### Volume per atom and formation energy of crystals that contain gallium

UPET 0.3.1 was used to calculate volume per atom and formation energy at the PET-OMat-S level for 9 crystals that contain gallium, and the table reports the values obtained.

```
crystal       structure  volume per atom (Å³)  formation energy (eV/atom)
GaFe3P            Pm-3m                  14.5                        0.20
Ga6CuPt           P-6m2                  17.6                       −0.12
Ga3InAs2N2         P3m1                  18.3                        0.01
Al6Ga              C2/m                  16.7                        0.01
GaCuS2           P4/mmm                  16.0                       −0.28
GaBN2              P3m1                   8.8                       −0.46
Mn3Ga2Co6Sb       P-3m1                  12.3                       −0.20
GaSb          rock salt                  24.1                        0.07
Al2Ga2SbAs2P       Ama2                  24.4                       −0.34
```

The largest volume per atom in the table belongs to Al2Ga2SbAs2P (24.4 Å³), the smallest to GaBN2 (8.8 Å³). The values of volume per atom and formation energy in the table are not related in a clear way.

Averaged over the 3 crystals that contain antimony, the volume per atom is 20.3 Å³. Averaged over the rest, it is 15.3 Å³. The volume per atom is almost equal for GaSb (24.1 Å³) and Al2Ga2SbAs2P (24.4 Å³). The formation energy, however, differs clearly: 0.07 eV/atom against −0.34 eV/atom.

Whether each of these crystals can actually be made is not determined by such calculations. Some are known only on paper.